Table of formation energy, volume per atom and density for crystals that contain aluminium

Using GPAW 26.7.0 with PBE, I obtained formation energy, volume per atom and density for 13 crystals that contain aluminium. These are listed in the table. I did not calculate the mean atomic mass. It is taken from the formula of each crystal.

| crystal | structure | formation energy (eV/atom) | volume per atom (Å³) | density (g/cm³) | mean atomic mass (u) |
|---|---|---|---|---|---|
| AlIn3Sb4 | P-43m | −0.137 | 34.481 | 5.2 | 107.3 |
| AlGa3Bi2As2 | Cm | −0.149 | 28.270 | 5.9 | 100.5 |
| AlGaInSb3 | P3m1 | −0.144 | 32.056 | 5.0 | 96.1 |
| Al2Tl | CdI2 type | 0.254 | 21.897 | 6.5 | 86.1 |
| ZnAlCd | P4mm | 0.095 | 19.105 | 5.9 | 68.3 |
| LiAl2Ir | Heusler | −0.709 | 13.836 | 7.6 | 63.3 |
| AlCuGeAs2 | Pmmm | 0.224 | 20.383 | 5.1 | 62.6 |
| Al4W | I4/m | −0.105 | 15.467 | 6.3 | 58.4 |
| Ta2NbAl9 | Fmmm | −0.355 | 15.989 | 6.0 | 58.1 |
| TiAlCoCu | Pmmm | −0.322 | 13.168 | 6.2 | 49.3 |
| YAl2SiGe | P3m1 | −0.406 | 20.619 | 3.9 | 48.7 |
| LiAl2Pd | Heusler | −0.624 | 14.292 | 4.9 | 41.8 |
| Al3GaH12 | R-3m | 0.068 | 11.918 | 1.4 | 10.2 |

On the whole, a larger volume per atom goes with a higher mean atomic mass in this table. This does not hold for YAl2SiGe and LiAl2Ir. Although YAl2SiGe has the larger volume per atom (20.619 Å³ against 13.836 Å³), its mean atomic mass of 48.7 u is lower than that of LiAl2Ir, 63.3 u. The largest value of volume per atom in this set, 34.481 Å³, is that of AlIn3Sb4. The smallest, 11.918 Å³, is that of Al3GaH12.